I have now computed surface energy and mean nearest-neighbour distance for 7 films that contain silver with PET-MAD-S 1.6, running UPET, and the results are collected in the following table.

| crystal | crystal structure | film | surface energy (J/m²) | mean nearest-neighbour distance (Å) |
|---|---|---|---|---|
| Zr2Ag(001) | I4/mmm | 12.1 Å | 2.5 | 2.9848 |
| Th2Ag(101) | I4/mcm | 11.3 Å | 1.3 | 3.0712 |
| Ag2PdSn(100) | Pmn2_1 | 9.4 Å | 0.9 | 2.8043 |
| LaMgAg2(110) | Heusler | 7.6 Å | 0.8 | 3.0078 |
| CuAgS(010) | Cmcm | 6.7 Å | 0.4 | 2.2494 |
| GaAgSe2(110) | I-42d | 4.3 Å | 0.3 | 2.3898 |
| Cs2AgF4(001) | I4/mmm | 14.8 Å | 0.1 | 2.4368 |

As far as I can see, the mean nearest-neighbour distance tends to follow the surface energy: where the surface energy is higher, the mean nearest-neighbour distance is usually larger too. The trend fails for CuAgS(010) and Cs2AgF4(001). CuAgS(010) leads in surface energy, 0.4 J/m² to 0.1 J/m², and yet its mean nearest-neighbour distance of 2.2494 Å is smaller than the 2.4368 Å of Cs2AgF4(001). Of the crystals in the table, Zr2Ag(001) has the highest surface energy (2.5 J/m²) and Cs2AgF4(001) the lowest surface energy (0.1 J/m²).